## Computed values for point defects in crystals that contain tungsten: change in volume per atom and distance to the site's neighbours

The table below lists the change in volume per atom and distance to the site's neighbours of 9 point defects in crystals that contain tungsten, all calculated with PBE+D3(BJ) in the unnamed plane-wave code.

<table>
<tr><th>crystal</th><th>crystal structure</th><th>defect</th><th>change in volume (%)</th><th>mean distance to neighbours (Å)</th></tr>
<tr><td>WMo3Se3S5</td><td>Pm</td><td>Cl-doped, cell of 24 atoms</td><td>-0.51</td><td>2.526</td></tr>
<tr><td>NbWTe2Se2</td><td>P-6m2</td><td>P-doped, cell of 24 atoms</td><td>-1.53</td><td>2.443</td></tr>
<tr><td>W3MoS8</td><td>P-6m2</td><td>In-doped, cell of 48 atoms</td><td>1.65</td><td>2.531</td></tr>
<tr><td>NbWO4</td><td>P-6m2</td><td>Bi-doped, cell of 24 atoms</td><td>11.26</td><td>2.584</td></tr>
<tr><td>WS2</td><td>P6_3/mmc</td><td>Sb-doped, +2.4% biaxial strain in the (0001) plane, cell of 24 atoms</td><td>1.39</td><td>2.756</td></tr>
<tr><td>NbWTe4</td><td>Cm</td><td>P-doped, cell of 36 atoms</td><td>-0.93</td><td>2.433</td></tr>
<tr><td>W2TeSe3</td><td>P3m1</td><td>25% P</td><td>-1.83</td><td>2.423</td></tr>
<tr><td>NbW2MoS8</td><td>Pmm2</td><td>Br-doped, cell of 48 atoms</td><td>0.25</td><td>2.584</td></tr>
<tr><td>WSe2</td><td>P6_3/mmc</td><td>25% V, −0.5% biaxial strain in the (0001) plane</td><td>-1.05</td><td>2.469</td></tr>
</table>

The distance to the site's neighbours spans a range from 2.423 Å for W2TeSe3 with 25% P up to 2.756 Å for Sb-doped WS2. A larger change in volume per atom mostly goes together with a larger distance to the site's neighbours in this table, although some crystals depart from this. Exceptions exist, and In-doped W3MoS8 and Br-doped NbW2MoS8 provide one. Although In-doped W3MoS8 has the larger change in volume per atom of the two, 1.65 % against 0.25 %, its distance to the site's neighbours of 2.531 Å is smaller than that of Br-doped NbW2MoS8, 2.584 Å. Averaged over the 3 crystals that contain tellurium, the distance to the site's neighbours comes to 2.433 Å, compared with 2.575 Å for the rest.